Films that contain aluminium: surface energy, electron affinity and mean nearest-neighbour distance

The table covers 15 films that contain aluminium. Its columns give the surface energy, electron affinity and mean nearest-neighbour distance, as calculated with PBE in VASP 6.6.1.

| crystal | crystal structure | film | surface energy (J/m²) | electron affinity (eV) | mean nearest-neighbour distance (Å) |
|---|---|---|---|---|---|
| AlInBAs3(11-20) | P3m1 | 3.9 Å | 0.25 | 3.946 | 2.261 |
| AlGa4Sb5(100) | Imm2 | 6.6 Å | 0.50 | 4.529 | 2.687 |
| Al3GaSb3As(11-20) | R3m | 10.8 Å | 0.50 | 4.240 | 2.599 |
| Al2GaAs3(100) | I-4m2 | 4.0 Å | 0.53 | 3.714 | 2.418 |
| Ba2AlSb(010) | Amm2 | 5.2 Å | 0.57 | 2.293 | 3.071 |
| AlInAs2(11-20) | R3m | 6.3 Å | 0.57 | 4.671 | 2.517 |
| Al4InAs2P3(11-20) | R3m | 4.0 Å | 0.57 | 3.682 | 2.357 |
| Al4SbAsP2(010) | Cm | 10.1 Å | 0.64 | 4.517 | 2.412 |
| AlAs(110) | zinc blende | 8.1 Å | 0.70 | 4.203 | 2.456 |
| AlP(110) | zinc blende | 15.6 Å | 0.90 | 4.454 | 2.363 |
| ScAlO3(001) | C2/m | 19.2 Å | 0.91 | 2.250 | 1.932 |
| Al4SiO8(001) | C2/m | 14.8 Å | 1.65 | 3.969 | 1.779 |
| GaAlN2(11-20) | R3m | 6.3 Å | 1.93 | 3.802 | 1.854 |
| AlGaO3(001) | C2/m | 16.8 Å | 1.94 | 5.535 | 1.846 |
| AlBN2(010) | Cm | 4.0 Å | 2.51 | 3.666 | 1.526 |

The mean nearest-neighbour distance and the surface energy tend to move in opposite directions. A larger mean nearest-neighbour distance usually goes with a lower surface energy. The tendency does not hold for Ba2AlSb(010) and AlInBAs3(11-20). The mean nearest-neighbour distance of Ba2AlSb(010) is larger: 3.071 Å against 2.261 Å. But its surface energy is higher: 0.57 J/m² against 0.25 J/m².

AlAs(110) is another exception. Its mean nearest-neighbour distance of 2.456 Å is larger than that of Al4InAs2P3(11-20) (2.357 Å), yet its surface energy of 0.70 J/m² is higher than the 0.57 J/m² of Al4InAs2P3(11-20). The surface energy of AlBN2(010) is 2.51 J/m². This is the highest value in the table. The surface energy of AlInBAs3(11-20) is the lowest, at 0.25 J/m². The table holds 7 crystals that contain arsenic. The mean surface energy is 0.54 J/m² for these and 1.36 J/m² for the rest.